The mean nearest-neighbour distance and Young's modulus of 10 crystals of space group Pm-3m are given below. These values come from calculations with r2SCAN in VASP. The mean atomic masses require no calculation. They are taken from the formulas.

```
crystal,mean nearest-neighbour distance (Å),mean atomic mass (u),Young's modulus (GPa)
Hf3VC4,2.27,79,470.25
Hf3TiN4,2.23,80,446.70
Zr3HfN4,2.28,64,407.83
Y3TlC,2.66,97,165.11
Sr3MgO4,2.51,44,163.62
Y3AlP4,2.79,52,139.82
As,2.71,75,119.42
Sc3AlSi,2.69,38,109.03
MgSn3S4,2.84,64,88.56
HgPb3Te4,3.22,167,53.53
```

The Young's modulus ranges from 53.53 GPa for HgPb3Te4 to 470.25 GPa for Hf3VC4. So Hf3VC4 has the highest value, and HgPb3Te4 has the lowest. Next we compare the mean nearest-neighbour distance with the Young's modulus. Crystals with a larger mean nearest-neighbour distance mostly have a lower Young's modulus. Y3AlP4 and Sc3AlSi run against this tendency. Although Y3AlP4 has the larger mean nearest-neighbour distance (2.79 Å, compared with 2.69 Å for Sc3AlSi), its Young's modulus of 139.82 GPa is higher than the 109.03 GPa of Sc3AlSi. Some crystals here contain hafnium, namely 3 of them. Their Young's modulus averages 441.59 GPa. The rest average 119.87 GPa.